This table gives calculated effective electron mass and minimum direct gap for 8 crystals with the half-Heusler structure. The method is LDA, and the program is FLEUR MaX-R8.1. All calculations start from structures that had been relaxed with PBEsol.

```
crystal,electron mass (mₑ),minimum direct gap (eV)
VCoSi,0.317,1.0
TaFeSb,0.331,1.5
HfNiSi,0.607,1.1
LuNiP,0.609,1.2
ZrCoBi,1.572,1.7
ZrCoSb,1.687,1.8
ZrCoAs,2.300,2.0
ZrCoP,2.535,2.0
```

The largest effective electron mass belongs to ZrCoP (2.535 mₑ), the smallest effective electron mass to VCoSi (0.317 mₑ). In general, the effective electron mass is larger where the minimum direct gap is larger, though not in every case. TaFeSb and HfNiSi go against the tendency. With 1.5 eV against 1.1 eV, the minimum direct gap of TaFeSb is larger, while its effective electron mass, 0.331 mₑ, is smaller than that of HfNiSi, 0.607 mₑ. Among the 4 crystals that contain zirconium, the mean effective electron mass is 2.023 mₑ. The other crystals give a mean of 0.466 mₑ. In the series ZrCoP 2.535 mₑ, ZrCoAs 2.300 mₑ, ZrCoSb 1.687 mₑ, ZrCoBi 1.572 mₑ, only one element changes, moving down its group, and each step lowers the effective electron mass.